What follows is a table of 10 antimony-doped crystals. For each, the distance to the site's neighbours and substitution energy come from calculations with r2SCAN, carried out in the unnamed code.

```
crystal    crystal structure                             defect  mean distance to neighbours (Å)  substitution energy (eV)
AlAgHg2S4              I-42m         Sb-doped, cell of 32 atoms                           2.6727                       1.9
MgHfIn2O6              P-3m1         Sb-doped, cell of 40 atoms                           2.3409                       3.9
Si4GeSn3               P-43m         Sb-doped, cell of 32 atoms                           2.6538                       0.9
Hf3Si2                P4/mbm         Sb-doped, cell of 30 atoms                           2.8384                       1.1
Cd5HgS6                 P3m1         Sb-doped, cell of 36 atoms                           2.7531                       2.9
MoP                  WC type         Sb-doped, cell of 36 atoms                           2.6178                       5.5
IrSn2               fluorite         Sb-doped, cell of 24 atoms                           2.7359                       0.1
ZrSnSe4                    –  Sb-doped, sheet, cell of 36 atoms                           2.7233                       0.5
AuSn4                   C2/c         Sb-doped, cell of 30 atoms                           3.0090                       0.2
Ca3GeO                  Imma         Sb-doped, cell of 30 atoms                           3.3910                      -0.5
```

- Crystals with a larger distance to the site's neighbours tend to have a lower substitution energy.
- The tendency does not hold everywhere. Compared with Sb-doped Si4GeSn3, Sb-doped Cd5HgS6 has a larger distance to the site's neighbours (2.7531 Å against 2.6538 Å) but a higher substitution energy (2.9 eV against 0.9 eV).
- Although Sb-doped Cd5HgS6 and Sb-doped IrSn2 share almost the same distance to the site's neighbours, 2.7531 Å and 2.7359 Å, the substitution energy of Sb-doped Cd5HgS6 is 2.9 eV and that of Sb-doped IrSn2 is 0.1 eV.

The defects considered here are neutral, and their energies refer to atoms exchanged with the pure elements.